# Mercury-doped crystals, calculated change in volume per atom and distance to the site's neighbours

This table gives 13 mercury-doped crystals with their change in volume per atom and distance to the site's neighbours, calculated in the unnamed plane-wave code with r2SCAN+D3(BJ)-ATM.

```
crystal	crystal structure	defect	change in volume (%)	mean distance to neighbours (Å)
CdTe	wurtzite	Hg-doped, cell of 36 atoms	0.04	2.83
SrGa2Au2	Cmme	Hg-doped, cell of 30 atoms	1.72	2.82
Zn5Te4Se	R3m	Hg-doped, cell of 40 atoms	1.13	2.77
Al6InSb7	R3m	Hg-doped, cell of 56 atoms	-0.25	2.76
CdSiAs2	I-42d	Hg-doped, cell of 40 atoms	0.04	2.64
GaCuSe2	I-42d	Hg-doped, cell of 32 atoms	1.43	2.61
CdAg2SnSeS3	Cm	Hg-doped, cell of 32 atoms	1.42	2.60
GaS	P6_3/mmc	Hg-doped, cell of 32 atoms	-0.17	2.53
TiZnO3	R-3	Hg-doped, cell of 40 atoms	2.33	2.31
ZnMoO4	P2/c	Hg-doped, cell of 24 atoms	4.96	2.28
ZnF2	rutile	Hg-doped, cell of 48 atoms	2.53	2.26
Al3Ga5N8	P3m1	Hg-doped, cell of 48 atoms	1.74	2.21
LaGaO3	R-3c	Hg-doped, cell of 30 atoms	4.75	2.19
```

Crystals with a larger distance to the site's neighbours mostly have a smaller change in volume per atom, with some exceptions. Compare Hg-doped SrGa2Au2 and Hg-doped GaS. Hg-doped SrGa2Au2 has a larger distance to the site's neighbours (2.82 Å vs 2.53 Å), but its change in volume per atom is larger: 1.72 % vs -0.17 %.